Computed defect formation energy, maximum shift of a host atom and gap between filled and empty levels for hydrogen interstitials in crystals that contain fluorine

For 7 hydrogen interstitials in crystals that contain fluorine I have computed the defect formation energy, maximum shift of a host atom and gap between filled and empty levels with PBEsol, using GPAW. The results are collected in the table below.

```
crystal,crystal structure,defect,defect formation energy (eV),max. shift of a host atom (Å),gap between filled and empty levels (eV)
RbF,rock salt,"H interstitial, cell of 33 atoms",2.587,0.10,2.79
K2Na3F5,R-3m,"H interstitial, cell of 31 atoms",2.819,0.15,2.37
K2PtF6,P-3m1,"H interstitial, cell of 28 atoms",0.268,0.63,0.94
Mg3NiF8,P2/m,"H interstitial, cell of 25 atoms",1.697,0.69,0.15
Cs2AgBiF6,Fm-3m,"H interstitial, cell of 31 atoms",1.489,2.21,0.00
K2NiF4,I4/mmm,"H interstitial, cell of 29 atoms",1.586,0.76,0.00
NiPtF6,R-3,"H interstitial, cell of 33 atoms",0.179,0.27,0.00
```

A larger maximum shift of a host atom goes, in most cases, with a smaller gap between filled and empty levels. I note an exception in the H interstitial in Mg3NiF8 and the H interstitial in NiPtF6. Although the H interstitial in Mg3NiF8 has a larger maximum shift of a host atom (0.69 Å) than the H interstitial in NiPtF6 (0.27 Å), its gap between filled and empty levels of 0.15 eV is larger than the 0.00 eV found for the H interstitial in NiPtF6. If I take only the 3 crystals that contain nickel, the mean gap between filled and empty levels comes to 0.05 eV. The remaining crystals give a mean of 1.52 eV.